This report covers 6 crystals of space group Fm-3m. For each of them I calculated the minimum optical phonon frequency, Fermi velocity, volume per atom and maximum zone-centre phonon frequency without LO shift with HSE06 in the unnamed code, and the table gives the values.

| crystal | min. optical phonon at Γ (cm⁻¹) | mean Fermi velocity (×10⁵ m/s) | volume per atom (Å³) | max. phonon at Γ, no LO shift (cm⁻¹) |
|---|---|---|---|---|
| NbMo3 | 224 | 8.6 | 15.9 | 259.50 |
| VMo3 | 228 | 8.1 | 14.8 | 293.18 |
| Ta3W | 146 | 7.2 | 17.4 | 180.54 |
| TaNb3 | 142 | 6.5 | 17.9 | 205.87 |
| V3W | 200 | 5.6 | 13.7 | 281.79 |
| TiCu3 | 148 | 4.0 | 12.9 | 267.13 |

The maximum zone-centre phonon frequency without LO shift ranges from 180.54 cm⁻¹ for Ta3W to 293.18 cm⁻¹ for VMo3. On the whole, a higher minimum optical phonon frequency is mostly found in the crystals whose maximum zone-centre phonon frequency without LO shift is higher. I note an exception in TaNb3 compared with Ta3W: its maximum zone-centre phonon frequency without LO shift is higher (205.87 cm⁻¹ versus 180.54 cm⁻¹), while its minimum optical phonon frequency is lower (142 cm⁻¹ versus 146 cm⁻¹).